**Density, volume per atom and formation energy calculated for crystals that contain tin**

The following table contains calculated values of density, volume per atom and formation energy for 11 crystals that contain tin. The calculations were carried out in VASP 6.6.1 with PBE. The column of mean atomic mass was not produced by the calculations. It is simply worked out from the formula.

| crystal | mean atomic mass (u) | density (g/cm³) | volume per atom (Å³) | formation energy (eV/atom) |
|---|---|---|---|---|
| SrSn2Pb (P4/mmm) | 133.1 | 7.326 | 30.16 | -0.371 |
| CdSnSbP (R3m) | 96.0 | 5.135 | 31.03 | -0.054 |
| Sn3As4 (Fd-3m) | 93.7 | 5.541 | 28.08 | 0.128 |
| Ba4Sn3PbS8 (P1) | 85.6 | 4.612 | 30.81 | -1.320 |
| Ni3Cu3Sn2 (Pmm2) | 75.5 | 9.155 | 13.70 | -0.082 |
| Ba3HfSn2O9 (Cmmm) | 64.8 | 7.306 | 14.73 | -2.586 |
| Mg6HgSn (P4/mmm) | 58.1 | 4.361 | 22.14 | -0.136 |
| HfSn3O8 (Pmm2) | 55.2 | 7.779 | 11.79 | -1.993 |
| ZnSnN2 (P3m1) | 53.0 | 6.247 | 14.09 | 0.141 |
| BaSr2Ti2SnO9 (P3m1) | 44.7 | 5.700 | 13.03 | -2.826 |
| GeSnO4 (Pmn2_1) | 42.6 | 6.335 | 11.15 | -1.582 |

The largest volume per atom in the table is found for CdSnSbP (31.03 Å³), and the smallest volume per atom for GeSnO4 (11.15 Å³). A higher mean atomic mass mostly goes with a larger volume per atom in this table, but not in every case. An exception to this tendency is formed by Ni3Cu3Sn2 and Mg6HgSn. The mean atomic mass of Ni3Cu3Sn2 is higher (75.5 u against 58.1 u), yet its volume per atom (13.70 Å³) is smaller than that of Mg6HgSn (22.14 Å³). If only the 4 crystals that contain oxygen are considered, a mean volume per atom of 12.68 Å³ is obtained, compared with 24.29 Å³ for the remaining crystals.